Calculated electron affinity, surface energy relative to the bulk and H2 and band gap are given for 9 films with (100) faces. The calculations used PBEsol and were run in GPAW.

| crystal | crystal structure | film | electron affinity (eV) | surface energy against bulk and H2 (J/m²) | band gap (eV) |
|---|---|---|---|---|---|
| Si3Sn(100) | Pmma | 4.0 Å, H-capped | 3.220 | 0.2 | 1.81 |
| Si5Ge(100) | Imm2 | 7.7 Å, H-capped | 3.590 | 0.2 | 1.08 |
| Si3Ge(100) | C2/m | 12.7 Å, H-capped | 3.885 | 0.2 | 0.75 |
| SiGe(100) | Imm2 | 3.9 Å, H-capped | 2.954 | 0.3 | 2.02 |
| SiGe2(100) | C2/m | 17.8 Å, H-capped | 3.592 | 0.3 | 0.73 |
| SiGe5(100) | I-4m2 | 4.0 Å, H-capped | 3.036 | 0.3 | 1.88 |
| SiGe3Sn2(100) | Imm2 | 6.3 Å, H-capped | 3.786 | 0.3 | 0.72 |
| Ge5Sn(100) | I-4m2 | 6.2 Å, H-capped | 3.631 | 0.4 | 0.85 |
| Ge(100) | P4_32_12 | 11.9 Å, H-capped | 3.984 | 0.5 | 0.93 |

Crystals with a larger electron affinity tend to have a smaller band gap, though not in every case. Ge(100) and SiGe2(100) do not follow this tendency. Ge(100) has the larger electron affinity (3.984 eV against 3.592 eV), but its band gap (0.93 eV) is larger than that of SiGe2(100) (0.73 eV). Of the crystals listed, Ge(100) has the largest electron affinity, at 3.984 eV, and SiGe(100) the smallest, at 2.954 eV.